Data set of crystals of space group Pm that contain nitrogen with mean nearest-neighbour distance, formation energy, density and band gap

Listed below are the mean nearest-neighbour distance, formation energy, density and band gap of 9 crystals of space group Pm that contain nitrogen, as calculated with PBEsol in GPAW 26.7.0.

```
crystal        mean nearest-neighbour distance (Å)  formation energy (eV/atom)  density (g/cm³)  band gap (eV)
NbZn2BiN4                                    1.996                      -0.102             7.77           0.80
Si3GeC2N8                                    1.605                      -0.289             3.73           1.66
Al2B2P3N                                     1.882                      -0.376             2.80           0.00
MgZn2Al2Si3N8                                1.812                      -0.986             4.02           2.07
Ta2NbPN2                                     2.139                      -0.966            10.84           0.00
TiSi5N8                                      1.750                      -1.158             3.22           2.13
Hf2Si3GeN8                                   1.807                      -0.950             5.88           2.11
GeSn5N8                                      1.978                       0.171             5.93           0.30
HfSi5N8                                      1.757                      -1.113             4.44           2.89
```

A larger band gap usually comes with a smaller mean nearest-neighbour distance in this table, with some exceptions. For NbZn2BiN4 and Al2B2P3N the tendency is reversed: band gap 0.80 eV against 0.00 eV, mean nearest-neighbour distance 1.996 Å against 1.882 Å, so NbZn2BiN4 has the larger band gap but the larger mean nearest-neighbour distance. A mean band gap of 2.17 eV is found for the 5 crystals that contain silicon, and one of 0.28 eV for all others.